Maximum zone-centre phonon frequency without LO shift, Poisson's ratio and bulk modulus for a set of crystals that contain yttrium

Below are maximum zone-centre phonon frequency without LO shift, Poisson's ratio and bulk modulus of 7 crystals that contain yttrium, calculated with MACE-MPA-0+D3(BJ) using MACE.

| crystal | structure | max. phonon at Γ, no LO shift (cm⁻¹) | Poisson's ratio | bulk modulus (GPa) |
|---|---|---|---|---|
| YGaCO | P6_3mc | 499 | 0.29 | 145.20 |
| LuYO3 | P2_1/m | 583 | 0.35 | 159.53 |
| Y2ScInN4 | P2/m | 573 | 0.22 | 173.79 |
| LuYTa2O8 | P2 | 792 | 0.30 | 135.94 |
| LuYSi2O7 | C2 | 1051 | 0.31 | 144.18 |
| YSc2In2N5 | Immm | 582 | 0.23 | 183.57 |
| YScHf2O7 | C2 | 816 | 0.38 | 99.37 |

Maximum zone-centre phonon frequency without LO shift ranges from 499 cm⁻¹ for YGaCO up to 1051 cm⁻¹ for LuYSi2O7. Crystals with a higher maximum zone-centre phonon frequency without LO shift mostly have a higher Poisson's ratio as well. Y2ScInN4 and YGaCO go against this: Y2ScInN4 has the higher maximum zone-centre phonon frequency without LO shift of the two (573 cm⁻¹ against 499 cm⁻¹), yet its Poisson's ratio is lower, 0.22 against 0.29. Split by whether they contain lutetium, the crystals differ in mean maximum zone-centre phonon frequency without LO shift: 809 cm⁻¹ for those 3, 618 cm⁻¹ for the others.